## Computed maximum gap near the Fermi level and maximum atomic spin moment of selected point defects in crystals that contain silicon

For 9 point defects in crystals that contain silicon, the maximum gap near the Fermi level and maximum atomic spin moment given below were obtained from RPBE calculations performed in VASP. Structural relaxation preceded the calculations and was carried out with PBE.

| crystal | crystal structure | defect | max. gap near the Fermi level (eV) | max. spin moment of an atom (μB) |
|---|---|---|---|---|
| SiGe2PbO8 | C2 | 6.25% N | 1.94 | 0.64 |
| SiGe3O8 | P2 | F interstitial, cell of 25 atoms | 0.91 | 0.51 |
| TiSiC2 | R3m | Ti vacancy, cell of 27 atoms | 0.39 | 0.36 |
| Si4SnC5 | P3m1 | Bi-doped, cell of 40 atoms | 0.23 | 0.23 |
| Si2GeO6 | C2 | In-doped, cell of 36 atoms | 4.01 | 0.17 |
| LuScSi2O7 | C2 | Ca-doped, cell of 44 atoms | 4.62 | 0.12 |
| SiGeS4 | I-4 | B-doped, cell of 30 atoms | 2.24 | 0.11 |
| Si5GeN8 | I-4 | In-doped, cell of 28 atoms | 2.59 | 0.08 |
| Mg2SiO4 | spinel | Al-doped, cell of 56 atoms | 4.81 | 0.08 |

A larger maximum atomic spin moment generally goes with a smaller maximum gap near the Fermi level in this set. The tendency does not hold for SiGe2PbO8 with 6.25% N relative to Bi-doped Si4SnC5: with 0.64 μB against 0.23 μB, SiGe2PbO8 with 6.25% N has the larger maximum atomic spin moment, but its maximum gap near the Fermi level of 1.94 eV is larger than that of Bi-doped Si4SnC5, 0.23 eV.